Computed minimum direct gaps for crystals of the CdI2 type

The table lists the minimum direct gaps of 8 crystals of the CdI2 type, as calculated with LDA (VWN) in FLEUR. Before these calculations, the structures were relaxed with r2SCAN+D3(BJ). The mean atomic mass is not a calculated result. It follows directly from the chemical formula.

```
crystal  mean atomic mass (u)  minimum direct gap (eV)
SiO2                       20                     6.64
BeCl2                      27                     6.07
PtO2                       76                     1.88
SiS2                       31                     1.83
PdO2                       46                     1.36
HfSe2                     112                     1.32
SiSe2                      62                     1.05
SnSe2                      92                     0.91
```

At the top of the range in minimum direct gap stands SiO2 with 6.64 eV. At the bottom stands SnSe2 with 0.91 eV. Where the mean atomic mass is higher, the minimum direct gap is usually smaller. Not all crystals follow this pattern. For PtO2, the mean atomic mass is 76 u and thus higher than the 46 u of PdO2, while the minimum direct gap of PtO2 (1.88 eV) is larger than that of PdO2 (1.36 eV). The minimum direct gap decreases steadily down the group in the series SiO2 6.64 eV, SiS2 1.83 eV, SiSe2 1.05 eV, in which only one element is varied.